# Calculated maximum gap near the Fermi level, distance to the site's neighbours and change in volume per atom for point defects in crystals that contain zinc

For 10 point defects in crystals that contain zinc, we calculated the maximum gap near the Fermi level, distance to the site's neighbours and change in volume per atom with r2SCAN, using GPAW. The results are given below.

| crystal | crystal structure | defect | max. gap near the Fermi level (eV) | mean distance to neighbours (Å) | change in volume (%) |
|---|---|---|---|---|---|
| ZnCdTeSe | Pmm2 | 25% In | 0.495 | 2.809 | 2.1 |
| Li4Zn4As3P | P-43m | In-doped, cell of 24 atoms | 0.988 | 2.675 | 4.7 |
| Zn2TeSe | P3m1 | 5.56% Al | 1.136 | 2.559 | 1.2 |
| ZnSnAs2 | I-42d | 25% S | 0.298 | 2.523 | −1.5 |
| ZnGeP2 | I-42d | In-doped, cell of 40 atoms | 1.438 | 2.523 | 1.6 |
| Zn3Al2S6 | R3 | 16.7% P | 3.254 | 2.332 | 0.6 |
| CdZnS2 | P3m1 | Al-doped, cell of 36 atoms | 1.822 | 2.319 | 1.3 |
| ZnS | Imm2 | 25% P, +0.75% biaxial strain in the (110) plane | 2.583 | 2.308 | 0.0 |
| Mg3ZnO4 | Pmm2 | 16.7% Li, +0.75% biaxial strain in the (010) plane | 2.999 | 2.091 | −1.7 |
| ZnCd3O4 | P-43m | Mg-doped, cell of 32 atoms | 0.311 | 1.982 | 0.1 |

Crystals with a larger change in volume per atom tend to have a larger distance to the site's neighbours as well. Compared with ZnSnAs2 with 25% S, Al-doped CdZnS2 has a larger change in volume per atom (1.3 % against −1.5 %) but a smaller distance to the site's neighbours (2.319 Å against 2.523 Å), contrary to the trend.